### Calculated Fermi velocity, maximum zone-centre phonon frequency without LO shift, band gap and mean nearest-neighbour distance of crystals of space group R3m

This table covers 6 crystals of space group R3m. Their Fermi velocity, maximum zone-centre phonon frequency without LO shift, band gap and mean nearest-neighbour distance were calculated with PBE+D3(BJ) using the unnamed plane-wave code.

| crystal | mean Fermi velocity (×10⁵ m/s) | max. phonon at Γ, no LO shift (cm⁻¹) | band gap (eV) | mean nearest-neighbour distance (Å) |
|---|---|---|---|---|
| ZnCuAsBr | 6.75 | 263.3 | 0.000 | 2.4180 |
| Cd2BiCl | 3.75 | 153.9 | 0.000 | 2.8287 |
| SnTeSe | 6.66 | 168.9 | 0.000 | 2.9263 |
| Zn2BiBr | 3.94 | 195.7 | 0.000 | 2.6774 |
| ZnSiCS | 3.37 | 877.1 | 0.000 | 1.9532 |
| YZrCl2 | 0.95 | 303.0 | 0.000 | 2.6874 |

In most cases, a crystal whose maximum zone-centre phonon frequency without LO shift is higher has a smaller mean nearest-neighbour distance. Against the trend, SnTeSe combines a higher maximum zone-centre phonon frequency without LO shift than Cd2BiCl (168.9 cm⁻¹ versus 153.9 cm⁻¹) with a larger mean nearest-neighbour distance (2.9263 Å versus 2.8287 Å). In this set the maximum zone-centre phonon frequency without LO shift is highest for ZnSiCS (877.1 cm⁻¹) and lowest for Cd2BiCl (153.9 cm⁻¹). The 3 crystals that contain zinc have a mean maximum zone-centre phonon frequency without LO shift of 445.4 cm⁻¹. The others average 208.6 cm⁻¹.